## Crystals that contain iron and their calculated volumes per atom

Calculations with SevenNet-l3i5 in SevenNet provide the volumes per atom of the 15 crystals that contain iron compiled below. The mean atomic mass is not a result of the calculations but follows directly from the chemical formula.

```
crystal             structure  volume per atom (Å³)  mean atomic mass (u)
CaFeH3       cubic perovskite                 8.748                 19.79
Fe2Co2N                P4/mmm                10.316                 48.71
Sr3FeWO7                 I4mm                14.257                 51.21
MnFe2Ni3                 P2/m                11.281                 57.12
FeCo7                  P4/mmm                10.964                 58.55
AlFe2Mo               Heusler                12.542                 58.66
NbFePb2O6              P4/mmm                13.320                 65.91
Fe3Rh3SiGe2               P-6                14.223                 72.18
Hf3NbFe8                 P3m1                13.940                 89.59
Fe2NiIr                  P2/m                12.022                 90.65
CrFeTe2                  Pmma                20.363                 90.76
FeCoNiPt                 P2/m                12.428                 92.14
Ce2FeIrSi2              P-4m2                19.241                 97.41
Fe3Pd3Pt2               P-4m2                14.091                109.62
FePd2Pt                  Fmmm                14.561                115.94
```

The volume per atom of CrFeTe2, 20.363 Å³, is the largest volume per atom in the set. At the other end lies CaFeH3, with 8.748 Å³. A higher mean atomic mass generally goes with a larger volume per atom in this set. The tendency does not hold for Fe2NiIr relative to Sr3FeWO7: with 90.65 u against 51.21 u, Fe2NiIr has the higher mean atomic mass, but its volume per atom of 12.022 Å³ is smaller than that of Sr3FeWO7, 14.257 Å³. Averaged over the 3 crystals that contain cobalt, the volume per atom is 11.236 Å³. For the remaining crystals, the mean is 14.049 Å³.